Point defects in crystals that contain iron: calculated density of states near the Fermi level and maximum atomic spin moment

Here I collect 10 point defects in crystals that contain iron and give their density of states near the Fermi level and maximum atomic spin moment, each calculated with PBE using Quantum ESPRESSO. All structures come from an earlier relaxation with PBEsol.

| crystal | crystal structure | defect | DOS within 0.4 eV of the Fermi level (states/eV per atom) | max. spin moment of an atom (μB) |
|---|---|---|---|---|
| Fe5Co4Pt | P4/mmm | 25% Ni | 1.152 | 2.82 |
| VFe2Sn | Heusler | 25% Sb | 1.061 | 0.79 |
| InFe3C | Pm-3m | 25% Al | 0.938 | 1.19 |
| Fe3Co4Ni5 | Pm | 20% Au | 0.807 | 2.78 |
| Fe3Co | R-3m | 20% Ni | 0.768 | 2.51 |
| Fe3Ni8Pt | Pmmm | 12.5% Co | 0.763 | 2.95 |
| CaTaFe4 | F-43m | Hf-doped, cell of 24 atoms | 0.752 | 1.81 |
| FeNi | P4/mmm | 25% Pt, +0.75% biaxial strain in the (001) plane | 0.728 | 2.70 |
| Fe2AsCl | – | 25% Te, sheet | 0.588 | 2.29 |
| Fe2CoNiB4 | Pm | 25% Ga | 0.473 | 0.01 |

Of all the crystals here, Fe3Ni8Pt with 12.5% Co has the largest maximum atomic spin moment (2.95 μB), while Fe2CoNiB4 with 25% Ga has the smallest (0.01 μB). Knowing the maximum atomic spin moment of a crystal in this table tells me little about its density of states near the Fermi level. Fe5Co4Pt with 25% Ni and Fe3Co4Ni5 with 20% Au have nearly the same maximum atomic spin moment, 2.82 μB and 2.78 μB, but clearly different densities of states near the Fermi level: 1.152 states/eV per atom and 0.807 states/eV per atom.